### Table of mean nearest-neighbour distance, band gap and lattice parameter c for crystals of space group C2

The table lists mean nearest-neighbour distance, band gap and lattice parameter c for 10 crystals of space group C2. All values were calculated with optB88-vdW in CP2K 2026.2.

```
crystal     mean nearest-neighbour distance (Å)  band gap (eV)  c (Å)
SiO2                                      1.625           6.32   4.92
SeS5                                      2.143           1.44   7.54
Ti2Ta3NbC6                                2.194           0.00   5.43
Al2Cu2SeS3                                2.306           1.39   5.43
Al2Au2SeS3                                2.332           1.42   5.77
Al2Ag2SeS3                                2.365           1.67   5.91
Nb3AsP2                                   2.564           0.00   7.60
TiVSi2Ge2                                 2.571           0.00   4.95
TiNbSi2Ge2                                2.614           0.00   5.04
ZrHfSi2Ge2                                2.714           0.00   5.25
```

The table shows a tendency. As the band gap grows, the mean nearest-neighbour distance mostly falls. Compare Al2Ag2SeS3 with Ti2Ta3NbC6. The band gap of Al2Ag2SeS3 is larger: 1.67 eV against 0.00 eV. The mean nearest-neighbour distance of Al2Ag2SeS3 is larger: 2.365 Å against 2.194 Å. Crystals that contain niobium number 3. Their band gap averages 0.00 eV. The rest average 1.75 eV. The series Al2Cu2SeS3 1.39 eV, Al2Ag2SeS3 1.67 eV, Al2Au2SeS3 1.42 eV differs in one element only, taken from one group. The band gap shows no steady trend along it.